**Calculated maximum shift of a host atom and outward shift of the neighbours of point defects in crystals that contain gallium**

The table below lists the maximum shift of a host atom and outward shift of the neighbours of 11 point defects in crystals that contain gallium, as I calculated them with SevenNet-0 in SevenNet.

| crystal | crystal structure | defect | max. shift of a host atom (Å) | mean outward shift of neighbours (Å) |
|---|---|---|---|---|
| Al2GaInN4 | P-42m | Ga-on-In antisite, cell of 32 atoms | 0.136 | -0.136 |
| AlGa5As2P4 | P3m1 | P vacancy (site 4 of 4), cell of 35 atoms | 0.316 | -0.182 |
| AlGa4In2P7 | Imm2 | Ga vacancy (site 1 of 4), cell of 27 atoms | 0.424 | -0.385 |
| GaIn3As4 | Cm | As-on-In antisite (site 3 of 3), cell of 32 atoms | 0.133 | -0.106 |
| Ga4InSb5 | R3m | Ga vacancy (site 3 of 4), cell of 29 atoms | 0.379 | -0.253 |
| Al5Ga2As5P2 | R3m | As vacancy (site 1 of 5), cell of 41 atoms | 0.595 | -0.417 |
| GaP | R-3m | P vacancy, cell of 27 atoms | 0.344 | -0.249 |
| Ga2Te2S | Cc | Ga vacancy (next to 1 S and 3 Te), cell of 39 atoms | 1.478 | -0.406 |
| TiGa | P4/mmm | Ga vacancy, cell of 31 atoms | 0.069 | -0.010 |
| Al3Ga2Sb5 | Imm2 | Al-on-Sb antisite (next to 4 Al), cell of 30 atoms | 0.096 | -0.091 |
| Al3Ga2InN6 | P3m1 | Al vacancy (site 3 of 3), cell of 35 atoms | 0.410 | 0.330 |

The outward shift of the neighbours of the Al vacancy in Al3Ga2InN6, 0.330 Å, is the largest in the table, and that of the As vacancy in Al5Ga2As5P2, -0.417 Å, is the smallest. Where the maximum shift of a host atom is larger, the outward shift of the neighbours tends to be smaller. The tendency does not hold for the Al vacancy in Al3Ga2InN6 and the Ga-on-In antisite in Al2GaInN4. The maximum shift of a host atom of the Al vacancy in Al3Ga2InN6 is larger (0.410 Å against 0.136 Å), but its outward shift of the neighbours (0.330 Å) is larger than that of the Ga-on-In antisite in Al2GaInN4 (-0.136 Å).